The table lists the volume per atom and Debye temperature of 10 crystals that contain manganese, calculated with rigid-ion Morse in LAMMPS 22 Jul 2025.

| crystal | structure | volume per atom (Å³) | elastic Debye temperature (K) |
|---|---|---|---|
| Ti2Mn3NiO8 | R-3m | 11.446 | 563.84 |
| MnZn3O4 | Pm-3m | 9.520 | 596.36 |
| Sr2MnO3 | C2/c | 16.029 | 297.81 |
| ZrMn2GeO6 | R3 | 11.174 | 623.17 |
| Ba2MnO3 | C2/c | 18.287 | 275.99 |
| MnZn5O6 | Cm | 11.963 | 365.56 |
| ZrMn2SnO6 | R3 | 12.086 | 576.26 |
| MnZnO2 | P3m1 | 12.703 | 333.67 |
| ZrTiMn2O6 | R3 | 11.737 | 541.07 |
| MnSiO3 | R-3 | 9.845 | 558.45 |

Most crystals with a higher Debye temperature show a smaller volume per atom. The tendency does not hold for ZrMn2SnO6 and ZrTiMn2O6. Although ZrMn2SnO6 has the higher Debye temperature, 576.26 K against 541.07 K, its volume per atom of 12.086 Å³ is larger than the 11.737 Å³ of ZrTiMn2O6.